Results for crystals of space group C2/m: density of states near the Fermi level and mean nearest-neighbour distance

The table lists the density of states near the Fermi level and mean nearest-neighbour distance of 17 crystals of space group C2/m, which I calculated with r2SCAN in VASP 6.6.1. I list the mean atomic mass for reference. It comes from the formula, not from the calculations.

| crystal | mean atomic mass (u) | DOS within 0.2 eV of the Fermi level (states/eV per atom) | mean nearest-neighbour distance (Å) |
|---|---|---|---|
| ZrTi3N4 | 36.36 | 0.41 | 2.11 |
| Ag3Mo5 | 100.42 | 0.81 | 2.60 |
| NbWSi2Ge2 | 79.70 | 0.24 | 2.67 |
| HfNb3N4 | 64.15 | 0.34 | 2.21 |
| Si7C | 26.08 | 0.37 | 2.17 |
| GeSiC2 | 31.18 | 0.23 | 1.77 |
| Ir5Ru | 177.03 | 0.83 | 2.70 |
| HfW3N4 | 98.25 | 0.37 | 2.18 |
| Ta3Mo4 | 132.38 | 0.46 | 2.74 |
| ZrNbW2C4 | 74.98 | 0.25 | 2.18 |
| WAs2 | 111.23 | 0.36 | 2.54 |
| FeCo2Se4 | 69.94 | 0.50 | 2.39 |
| Cu3Ag | 74.63 | 0.28 | 2.57 |
| LaZrAl8 | 44.60 | 0.51 | 2.67 |
| Hf3As4 | 119.31 | 0.17 | 2.65 |
| Ta2Nb3P5 | 79.55 | 0.61 | 2.47 |
| HfNb2MoC4 | 63.54 | 0.41 | 2.21 |

The mean nearest-neighbour distance ranges from 1.77 Å for GeSiC2 to 2.74 Å for Ta3Mo4. In general, where the mean nearest-neighbour distance is larger, the mean atomic mass tends to be higher too. LaZrAl8 and HfW3N4 go against this. LaZrAl8 has the larger mean nearest-neighbour distance of the two (2.67 Å against 2.18 Å), but its mean atomic mass of 44.60 u is lower than the 98.25 u of HfW3N4. NbWSi2Ge2 and Ir5Ru are almost equal in mean nearest-neighbour distance, at 2.67 Å and 2.70 Å. Their mean atomic masses, 79.70 u and 177.03 u, are clearly apart. I cannot tell from calculations of this kind whether all of these crystals can be made, and some exist only on paper.